The following table reports calculated values of the density of states near the Fermi level and degree of spin polarisation near the Fermi level for 6 crystals that contain lanthanum, obtained at the TPSS level in VASP. All crystals were first relaxed at the PBEsol level, and these structures were then used throughout.

\begin{tabular}{lrrr}
\hline
crystal & structure & DOS within 0.2 eV of the Fermi level (states/eV per atom) & degree of spin polarisation (\%) \\
\hline
La2AlFeO6 & R-3 & 0.465 & 100.0 \\
LaFeO3 & cubic perovskite & 0.502 & 66.1 \\
LaFeO3 & Imma & 0.513 & 63.2 \\
La2AlFeO6 & P4/mmm & 0.253 & 57.8 \\
La2TiCoO6 & P4/mmm & 0.113 & 55.9 \\
La2ZrCoO6 & P4/mmm & 0.107 & 48.3 \\
\hline
\end{tabular}

On the whole, the degree of spin polarisation near the Fermi level and the density of states near the Fermi level rise together: where the degree of spin polarisation near the Fermi level is higher, the density of states near the Fermi level is usually higher too. One pair that goes against it is La2AlFeO6 (R-3) and LaFeO3 (Imma). Although La2AlFeO6 (R-3) has the higher degree of spin polarisation near the Fermi level, 100.0 % compared with 63.2 %, its density of states near the Fermi level of 0.465 states/eV per atom is lower than the 0.513 states/eV per atom of LaFeO3 (Imma). The highest degree of spin polarisation near the Fermi level in the set belongs to La2AlFeO6 (R-3) (100.0 %), and the lowest to La2ZrCoO6 (48.3 %). Whether all of these crystals can be made is not something calculations of this kind can settle, and some of them exist only on paper.